# Results for crystals of three elements: minimum optical phonon frequency, maximum zone-centre phonon frequency without LO shift and formation energy

The minimum optical phonon frequency, maximum zone-centre phonon frequency without LO shift and formation energy of 10 crystals of three elements were computed with PET-OMAD-S. UPET was used for all runs, and the table shows the results.

| crystal | min. optical phonon at Γ (cm⁻¹) | max. phonon at Γ, no LO shift (cm⁻¹) | formation energy (eV/atom) |
|---|---|---|---|
| Si4SnC5 (Imm2) | 144.15 | 844.75 | -0.01 |
| Mg2ZnSn2 (P2/c) | 24.73 | 220.01 | -0.01 |
| Ge2Sn5C3 (R3m) | 21.51 | 608.78 | 0.64 |
| HfTiC2 (Pmmn) | 141.94 | 684.40 | -0.92 |
| Li2AuSn (F-43m) | 115.66 | 344.25 | -0.56 |
| In2Cu3Ge (Amm2) | -50.19 | 179.94 | 0.14 |
| HfWSi (Ima2) | 87.48 | 401.57 | -0.48 |
| Cu3AsP (P-6m2) | -119.33 | 425.57 | 0.20 |
| Ca2LiGe (F-43m) | 104.38 | 276.94 | -0.21 |
| AlB4Sb5 (Imm2) | 69.93 | 599.95 | 0.35 |

The formation energy ranges from -0.92 eV/atom for HfTiC2 to 0.64 eV/atom for Ge2Sn5C3. The formation energy and the minimum optical phonon frequency tend to move in opposite directions. A higher formation energy usually comes with a lower minimum optical phonon frequency. Si4SnC5 and HfWSi break the tendency. With -0.01 eV/atom, Si4SnC5 has a higher formation energy than HfWSi, which has -0.48 eV/atom. Yet the minimum optical phonon frequency of Si4SnC5, 144.15 cm⁻¹, is higher than that of HfWSi, 87.48 cm⁻¹. Some phonon frequencies in the table may be negative. These are imaginary frequencies, and they mean the structure is not stable in this form.